Crystals that contain nitrogen, calculated band gap and volume per atom

Calculations with r2SCAN in VASP gave band gap and volume per atom for 16 crystals that contain nitrogen, as tabulated below.

| crystal | band gap (eV) | volume per atom (Å³) |
|---|---|---|
| AlIn4As4N (Cm) | 0.0 | 23.782 |
| Al3In2As4N (Cm) | 0.3 | 22.032 |
| KNO2 (Imm2) | 2.9 | 18.319 |
| ScNbN2O (Cmmm) | 1.6 | 16.345 |
| AgCNO (R3m) | 2.1 | 14.792 |
| CaMg2N2 (P-3m1) | 2.8 | 13.075 |
| YSc2InN4 (Pmm2) | 1.2 | 12.597 |
| Y2Sc5GaN8 (C222) | 0.7 | 12.134 |
| Zr2Hf2CN3 (C2/m) | 0.0 | 12.025 |
| HfGe5N8 (I-4) | 1.9 | 11.976 |
| AlB5P2N4 (Cm) | 0.5 | 11.288 |
| Hf2TiCN2 (I4/mmm) | 0.0 | 11.209 |
| Nb6C5N (P-31m) | 0.0 | 11.111 |
| InBN2 (P-4m2) | 1.1 | 10.031 |
| GaB2PN2 (I-4m2) | 1.2 | 9.643 |
| Ga2B3AsN4 (Imm2) | 0.7 | 9.467 |

No clear link between volume per atom and band gap appears in these data. A similar volume per atom does not mean a similar band gap: Zr2Hf2CN3 and HfGe5N8 have 12.025 Å³ and 11.976 Å³, but 0.0 eV and 1.9 eV.